### Table of band gap, electron affinity and surface energy for films that contain magnesium

This table gives the band gap, electron affinity and surface energy for 14 films that contain magnesium. The values come from calculations with PBE, done in VASP 6.6.1.

| crystal | crystal structure | film | band gap (eV) | electron affinity (eV) | surface energy (J/m²) |
|---|---|---|---|---|---|
| MgSiN2(110) | I-42d | 9.8 Å | 2.6 | 2.74 | 2.02 |
| MgZnO2(100) | Ama2 | 8.2 Å | 1.9 | 3.72 | 1.28 |
| MgSnN2(11-20) | P3m1 | 6.9 Å | 0.4 | 4.72 | 1.25 |
| MgScGaO4(11-20) | R3m | 8.3 Å | 3.0 | 2.72 | 1.14 |
| MgGeO3(001) | C2/c | 5.1 Å | 2.6 | 3.68 | 1.05 |
| Mg3PN(100) | Pnma | 8.9 Å | 1.0 | 2.40 | 1.04 |
| MgC2(001) | I4/mmm | 11.3 Å | 2.4 | 4.36 | 1.03 |
| MgZn2CdO4(010) | Cm | 6.8 Å | 1.4 | 4.43 | 0.86 |
| MgSe(110) | rock salt | 9.7 Å | 0.7 | 4.07 | 0.74 |
| MgF2(101) | rutile | 10.3 Å | 5.9 | 2.40 | 0.71 |
| MgBeO2(11-20) | P3m1 | 9.1 Å | 3.5 | 1.88 | 0.53 |
| Mg5TeSe3S(100) | Imm2 | 8.6 Å | 2.0 | 3.44 | 0.40 |
| MgTe(10-10) | P6_422 | 10.3 Å | 1.9 | 3.70 | 0.33 |
| Mg2Cd2TeSe3(11-20) | P3m1 | 11.0 Å | 1.7 | 4.05 | 0.26 |

At the top of the range in surface energy stands MgSiN2(110), with 2.02 J/m². At the bottom stands Mg2Cd2TeSe3(11-20), with 0.26 J/m². For these crystals, the electron affinity and the surface energy appear unrelated. For MgSiN2(110) and MgScGaO4(11-20), the electron affinity is nearly the same, 2.74 eV against 2.72 eV. The surface energy differs clearly, 2.02 J/m² against 1.14 J/m².